For 19 films that contain silicon, the net spin moment per atom and mean nearest-neighbour distance were calculated in the unnamed code at the PBE level and are listed in the table.

| crystal | crystal structure | film | net moment per atom (μB) | mean nearest-neighbour distance (Å) |
|---|---|---|---|---|
| VSi3C4(11-20) | P3m1 | 4.7 Å | 0.00 | 1.832 |
| TiNi4Si2Ge(010) | – | 12 Å, Ti at the surface | 0.05 | 2.339 |
| Ti2CuSi(010) | – | 7 Å, Cu at the surface | 0.06 | 2.464 |
| VW2MoSi8(100) | – | 9 Å, V at the surface | 0.13 | 2.545 |
| Nb2Ni5Mo3Si5(110) | – | 10 Å, Nb at the surface | 0.14 | 2.375 |
| ZrHf2TiSi4(010) | – | 11 Å, Ti at the surface | 0.14 | 2.561 |
| FeCoNi2Si4(110) | – | 9 Å, Fe at the surface | 0.19 | 2.326 |
| Co3PdIr3Si3Ge2(100) | – | 14 Å, Pd at the surface | 0.22 | 2.370 |
| CoSi(110) | CsCl type | 17.7 Å | 0.27 | 2.368 |
| NbMnSi2Ge2(100) | – | 8 Å, Si at the surface | 0.29 | 2.553 |
| MnAlNiSi(110) | F-43m | 8.0 Å | 0.36 | 2.408 |
| VNi2Pd2Si2Ge(010) | – | 12 Å, V at the surface | 0.37 | 2.389 |
| LuMnCoSi2(100) | I-4m2 | 5.8 Å | 0.59 | 2.415 |
| CrCo2Si(110) | Heusler | 4.0 Å | 0.62 | 2.368 |
| Cr2Ni5Mo3Si5(110) | – | 10 Å, Cr at the surface | 0.62 | 2.354 |
| FeSiO3(001) | C2/c | 5.0 Å | 0.80 | 1.712 |
| Mn2SiGe(001) | P2_1 | 4.6 Å | 1.19 | 2.409 |
| GdPdRuSi2(100) | I-4m2 | 6.1 Å | 1.42 | 2.522 |
| DyCoSi(100) | Pnma | 3.5 Å | 1.69 | 2.345 |

The net spin moment per atom is largest for DyCoSi(100) and smallest for VSi3C4(11-20), with values of 1.69 μB and 0.00 μB. No clear trend connects the mean nearest-neighbour distance with the net spin moment per atom here. The mean net spin moment per atom is 0.08 μB for the 3 crystals that contain titanium and 0.56 μB for all others.